# Palladium vacancies: outward shift of the neighbours and maximum shift of a host atom

This entry recorded the outward shift of the neighbours and maximum shift of a host atom of 14 palladium vacancies. All values were calculated at the MACE-MPA-0 level with MACE.

```
crystal      crystal structure                                                      defect  mean outward shift of neighbours (Å)  max. shift of a host atom (Å)
Ni2Pd3PtSi3               Amm2                  Pd vacancy (site 2 of 2), cell of 35 atoms                                -0.024                           0.19
Pd3Pt               Cu3Au type                                Pd vacancy, cell of 31 atoms                                -0.044                           0.06
SrPd2As2                P4/nmm                  Pd vacancy (4-fold site), cell of 29 atoms                                -0.024                           0.11
PdO                   P4_2/mmc                                Pd vacancy, cell of 31 atoms                                 0.126                           0.13
NiPd                      C2/m       Pd vacancy (next to 10 Ni and 2 Pd), cell of 23 atoms                                -0.050                           0.08
PdS2                         –                         Pd vacancy, sheet, cell of 23 atoms                                 0.014                           0.11
Fe6PdPt                 P4/mmm                                Pd vacancy, cell of 31 atoms                                -0.061                           0.07
CoPd                      R-3m                                Pd vacancy, cell of 31 atoms                                -0.071                           0.10
Co2PdPt                   Cmmm                                Pd vacancy, cell of 31 atoms                                -0.069                           0.08
MnZnPd4                 P2_1/m  Pd vacancy (next to 1 Mn, 8 Pd and 4 Zn), cell of 23 atoms                                -0.043                           0.20
LaPd3Se4                 Pm-3n                                Pd vacancy, cell of 31 atoms                                -0.056                           0.13
LiGa2Pd                Heusler                                Pd vacancy, cell of 31 atoms                                -0.134                           0.13
Ni2Pd                CdI2 type                                Pd vacancy, cell of 26 atoms                                -0.038                           0.06
Pd5PtSi3                  Amm2                  Pd vacancy (site 2 of 3), cell of 35 atoms                                -0.062                           0.25
```

Sorting the crystals by maximum shift of a host atom left their values of outward shift of the neighbours without any clear pattern.